### Calculated mean nearest-neighbour distance and c-axis phonon-limited hole mobility at 300 K of crystals of space group P6_3/mmc

For 6 crystals of space group P6_3/mmc, we calculated mean nearest-neighbour distance and c-axis phonon-limited hole mobility at 300 K with r2SCAN in VASP. The results are in the table. For the mobility, the bands were fitted to HSE06 in VASP, and the electron–phonon couplings come from a GGA in Quantum ESPRESSO.

```
crystal  mean nearest-neighbour distance (Å)  c-axis phonon-limited hole mobility at 300 K (cm²/(V s))
C                                     1.5383                                                   6694.08
CaMoN2                                2.2034                                                    289.28
YN                                    2.3204                                                    251.14
ZnMoN2                                2.1337                                                     67.42
MgMoN2                                2.1270                                                    247.96
ScN                                   2.1496                                                    599.00
```

Sorted by c-axis phonon-limited hole mobility at 300 K, the crystals show no clear pattern in mean nearest-neighbour distance. Across the table, the c-axis phonon-limited hole mobility at 300 K ranges from 67.42 cm²/(V s) for ZnMoN2 to 6694.08 cm²/(V s) for C. For the 3 crystals that contain molybdenum, the c-axis phonon-limited hole mobility at 300 K averages 201.55 cm²/(V s). The remaining crystals average 2514.74 cm²/(V s).